We calculated the electron affinity, band gap, surface energy and ionisation energy of 8 films that contain oxygen. The method was r2SCAN. The calculations ran in the unnamed code.

```
crystal         crystal structure    film  electron affinity (eV)  band gap (eV)  surface energy (J/m²)  ionisation energy (eV)
SiO2(100)                  rutile  12.7 Å                    3.35          5.617                  1.335                     9.0
TiZnO3(10-11)                 R-3   4.2 Å                    3.17          3.354                  0.849                     6.5
HfGeO4(100)                  Cmmm   6.6 Å                    6.07          2.346                  0.889                     8.4
HgSO4(100)                 Pmn2_1   9.8 Å                    6.01          1.838                  0.390                     7.9
CdSnO3(11-20)                 R3c   5.5 Å                    5.09          1.454                  1.188                     6.5
SrBi2O6(11-20)              P-31m   5.6 Å                    6.02          1.409                  0.987                     7.4
LaBiO4(001)                  C2/c   8.3 Å                    4.74          1.197                  1.036                     5.9
WSiO4(110)                 I4_1md   8.7 Å                    4.26          0.651                  0.588                     4.9
```

The ionisation energy ranges from 4.9 eV for WSiO4(110) to 9.0 eV for SiO2(100). The ionisation energy and the band gap tend to rise together. There may be exceptions. Compare HgSO4(100) with TiZnO3(10-11). HgSO4(100) has an ionisation energy of 7.9 eV, TiZnO3(10-11) one of 6.5 eV. Still, HgSO4(100) has a smaller band gap, with 1.838 eV against 3.354 eV.